Listed are 9 point defects in crystals that contain oxygen with their distance to the site's neighbours, density of states near the Fermi level and change in volume per atom, as calculated by PBE in CP2K.

```
crystal    crystal structure                      defect  mean distance to neighbours (Å)  DOS within 0.4 eV of the Fermi level (states/eV per atom)  change in volume (%)
BaTi2As2O             P4/mmm   Y-doped, cell of 24 atoms                             3.79                                                       0.62                  −4.5
RuBiO3                   R3c  Cd-doped, cell of 30 atoms                             2.53                                                       0.68                  −0.6
TaVO4                   Cmmm                      25% Cl                             2.51                                                       0.35                  21.0
Y2BiO2                I4/mmm                       25% S                             2.50                                                       0.17                  10.2
Hf2CO                   R-3m                       25% S                             2.45                                                       0.33                   4.8
Ti2NbWO8                  Pm                     6.25% F                             2.16                                                       0.37                   1.1
Cu2SeO                 P-4m2                       25% F                             2.13                                                       0.42                   2.3
Ir3RuO8                 C2/m                     12.5% N                             1.94                                                       0.45                  −0.1
IrO2                P4_2/mnm   N-doped, cell of 24 atoms                             1.93                                                       0.45                   0.0
```

On the whole, the density of states near the Fermi level is lower where the change in volume per atom is larger, although the tendency is not strict. One departure from this is found for Cd-doped RuBiO3 compared with Y-doped BaTi2As2O. The change in volume per atom is larger for Cd-doped RuBiO3 (−0.6 % against −4.5 %), but the density of states near the Fermi level is higher (0.68 states/eV per atom against 0.62 states/eV per atom).